## Calculated band gap on the k-point mesh and maximum atomic spin moment of crystals that contain oxygen

Calculations with PBE+U in VASP yielded the band gap on the k-point mesh and maximum atomic spin moment of 10 crystals that contain oxygen, which are listed below. Zero stands for any gap under 0.1 eV. The mean atomic mass was obtained from the formula and not from the calculations.

```
crystal	structure	gap on the k-point mesh (eV)	max. spin moment of an atom (μB)	mean atomic mass (u)
CrCoAgO4	Imma	0.00	2.72	40.4
MnCdCoO4	Pmmn	0.00	3.25	41.5
K2Ti4Cr2O13	C2/m	0.00	2.43	27.7
RbCoCu2O3	Pnma	0.91	2.87	45.6
MgV4CoO8	Cm	1.56	2.69	29.6
Ba2GdBiO6	Fm-3m	1.84	6.83	73.7
MnPb2Sb6O18	R3m	1.88	4.69	55.1
Sr3Fe2Ge4O14	C2	2.34	4.28	38.7
SrV2Co2O8	R-3	2.44	2.69	33.5
Cs2Fe2As2O9	P-1	3.10	4.19	44.8
```

Of all entries, Ba2GdBiO6 shows the largest maximum atomic spin moment, 6.83 μB, and K2Ti4Cr2O13 the smallest, 2.43 μB. The maximum atomic spin moment tends to be larger where the mean atomic mass is higher, although the trend is not strict.

An exception is RbCoCu2O3: its mean atomic mass (45.6 u) is higher than that of Sr3Fe2Ge4O14 (38.7 u), yet its maximum atomic spin moment (2.87 μB) is smaller than that of Sr3Fe2Ge4O14 (4.28 μB). The 5 crystals that contain cobalt have a mean maximum atomic spin moment of 2.84 μB, compared with 4.48 μB for the remainder.